Values for maximum zone-centre phonon frequency without LO shift and longitudinal speed of sound of 11 crystals of three elements come from PET-OMat-S calculations run in UPET 0.3.1.

| crystal | structure | max. phonon at Γ, no LO shift (cm⁻¹) | longitudinal speed of sound (km/s) |
|---|---|---|---|
| FeCo2Te4 | C2/m | 219 | 3.61 |
| Mn2NiPt | Pmmm | 267 | 4.39 |
| Hf3Ge3N8 | R3 | 819 | 4.95 |
| AlGa2As3 | R3 | 342 | 4.98 |
| AlSb2P3 | P-3m1 | 270 | 5.30 |
| HfNiO3 | R-3 | 654 | 5.65 |
| NiRu3Si8 | R-3m | 336 | 5.96 |
| Li2TiAl | Heusler | 454 | 6.50 |
| TiTaO4 | Pmmm | 706 | 6.96 |
| Nb6C5N | P-31m | 698 | 7.75 |
| ZnSiN2 | P3m1 | 976 | 7.76 |

The longitudinal speed of sound and the maximum zone-centre phonon frequency without LO shift tend to move together: higher longitudinal speed of sound, higher maximum zone-centre phonon frequency without LO shift. NiRu3Si8 breaks the pattern relative to Hf3Ge3N8, with a higher longitudinal speed of sound (5.96 km/s vs 4.95 km/s) but a lower maximum zone-centre phonon frequency without LO shift (336 cm⁻¹ vs 819 cm⁻¹). For the 3 entries that contain nitrogen, the longitudinal speed of sound averages 6.82 km/s. The remaining ones average 5.42 km/s. Hf3Ge3N8 and AlGa2As3 have nearly the same longitudinal speed of sound (4.95 km/s, 4.98 km/s) but clearly different maximum zone-centre phonon frequency without LO shift: 819 cm⁻¹ vs 342 cm⁻¹.